## A survey of iron-doped crystals by calculated change in volume per atom, distance to the site's neighbours and substitution energy

In what follows, 14 iron-doped crystals are compared by their change in volume per atom, distance to the site's neighbours and substitution energy, all calculated with SevenNet-l3i5 in SevenNet.

```
crystal,crystal structure,defect,change in volume (%),mean distance to neighbours (Å),substitution energy (eV)
MnS,R-3m,"Fe-doped, cell of 28 atoms",-1.308,2.51,1.13
TaNbAl6,C2/m,"Fe-doped, cell of 24 atoms",-1.160,2.80,1.11
Ti,hcp,"Fe-doped, cell of 36 atoms",-1.107,2.77,-0.20
Al2Ir,P4/mmm,"Fe-doped, cell of 24 atoms",-1.023,2.65,0.95
Co3RuSi3Ge,R3,"Fe-doped, cell of 32 atoms",-0.906,2.58,0.13
Ru,fcc,"Fe-doped, cell of 27 atoms",-0.751,2.69,0.90
TaAl3,I4/mmm,"Fe-doped, cell of 36 atoms",-0.733,2.79,1.03
GaIn3Te4,I-42m,"Fe-doped, cell of 32 atoms",-0.571,2.63,1.03
AlRu,CsCl type,"Fe-doped, cell of 32 atoms",-0.283,2.63,0.80
Ni3Pt,Cu3Au type,"Fe-doped, cell of 32 atoms",-0.217,2.56,-0.20
Ni2Ge,P6_3/mmc,"Fe-doped, cell of 36 atoms",-0.133,2.54,0.49
In2BAs2P,I-4m2,"Fe-doped, cell of 30 atoms",0.262,2.35,-0.76
CoCu2SnS4,I-42m,"Fe-doped, cell of 32 atoms",0.408,2.30,-0.30
MnB2,P6/mmm,"Fe-doped, cell of 24 atoms",1.350,2.25,0.78
```

- Between Fe-doped MnS and Fe-doped MnB2 lies the full spread in change in volume per atom, from −1.308 % to 1.350 %.
- A larger change in volume per atom is, for the most part, accompanied by a smaller distance to the site's neighbours.
- An exception appears with Fe-doped TaAl3 and Fe-doped MnS. Although Fe-doped TaAl3 has the larger change in volume per atom (−0.733 % against −1.308 %), its distance to the site's neighbours of 2.79 Å is larger than the 2.51 Å of Fe-doped MnS.

The defects are neutral, and their energies are for atoms exchanged with the pure elements.